### Band gaps of crystals of space group I-4m2

For 10 crystals of space group I-4m2 the calculated band gaps are given below. The calculations used LDA and were run in Quantum ESPRESSO. The structures used here come from earlier relaxations with PBE. Unlike the other columns, the mean atomic mass is taken from the formula rather than calculated.

| crystal | mean atomic mass (u) | band gap (eV) |
|---|---|---|
| ZrSiO4 | 30.6 | 3.276 |
| HfTiSi2O8 | 34.2 | 2.467 |
| Al2Ga3N5 | 33.3 | 2.310 |
| Al2Ga3P5 | 41.8 | 1.418 |
| Si2C3 | 18.4 | 1.139 |
| Al2GaAs3 | 58.1 | 0.898 |
| HgPb4S5 | 119.0 | 0.821 |
| Al2Ga3As5 | 63.8 | 0.511 |
| YCoCuP2 | 54.7 | 0.000 |
| CdNiPCl | 59.4 | 0.000 |

In most pairs of crystals, the one with the higher mean atomic mass has the smaller band gap. Compare HfTiSi2O8 and Si2C3: mean atomic mass 34.2 u and 18.4 u, band gap 2.467 eV and 1.139 eV. Here the crystal with the higher mean atomic mass has the larger band gap, against the trend. The series Al2Ga3N5 2.310 eV, Al2Ga3P5 1.418 eV, Al2Ga3As5 0.511 eV shows the band gap decreasing with each step down the group.